We calculated the defect formation energy and maximum shift of a host atom of 18 germanium vacancies in crystals that contain germanium with PET-OMAD-S. The calculations used UPET 0.3.1. The table gives the results.

```
crystal	crystal structure	defect	defect formation energy (eV)	max. shift of a host atom (Å)
Si3Ge2O10	Imm2	Ge vacancy, cell of 29 atoms	9.413	1.3
Ti9WGe6	Amm2	Ge vacancy (site 4 of 4), cell of 31 atoms	3.483	0.1
Si2Ge5Sn	P3m1	Ge vacancy (site 2 of 5), cell of 31 atoms	2.696	0.8
SiGe7	P-4m2	Ge vacancy (site 1 of 4), cell of 31 atoms	2.557	0.5
SiGe3	C2/m	Ge vacancy (next to 3 Ge and 1 Si), cell of 31 atoms	2.467	0.6
Ti2GeC	P6_3/mmc	Ge vacancy, cell of 31 atoms	2.436	0.1
Ca2Pd3Ge	R-3m	Ge vacancy, cell of 23 atoms	2.435	0.1
La2ZnPtGe2	P-6m2	Ge vacancy (next to 3 Pt), cell of 23 atoms	2.068	0.1
Ge	diamond	Ge vacancy, cell of 53 atoms	1.944	0.4
WMoSi2Ge2	P4mm	Ge vacancy (next to 1 Mo, 5 Si and 4 W), cell of 23 atoms	1.919	0.2
W2Ge3	I4/mmm	Ge vacancy (14-fold site), cell of 24 atoms	1.883	0.2
LaRhGe3	Fmm2	Ge vacancy (5-fold site), +1.2% biaxial strain in the (110) plane, cell of 24 atoms	1.727	0.1
Si3Ge4Sn	Pmm2	Ge vacancy (next to 2 Si and 2 Sn), cell of 31 atoms	1.619	0.6
GeSn	zinc blende	Ge vacancy, cell of 31 atoms	1.459	0.5
PdPtSiGe	Pm	Ge vacancy (next to 2 Pd, 4 Pt and 2 Si), cell of 31 atoms	1.251	0.1
Ge2SnS3	P3m1	Ge vacancy (site 2 of 2), cell of 23 atoms	0.277	0.2
Si4GeC3	Pmm2	Ge vacancy, cell of 31 atoms	0.224	0.4
Si4Ge2SnC3	P3m1	Ge vacancy (3-fold site), cell of 29 atoms	-0.576	0.5
```

The Ge vacancy in Si3Ge2O10 has the highest defect formation energy, 9.413 eV. The Ge vacancy in Si4Ge2SnC3 has the lowest defect formation energy, -0.576 eV. Here, knowing the defect formation energy says little about the maximum shift of a host atom. The defects are neutral, and their energies are given for exchange of atoms with the pure elements.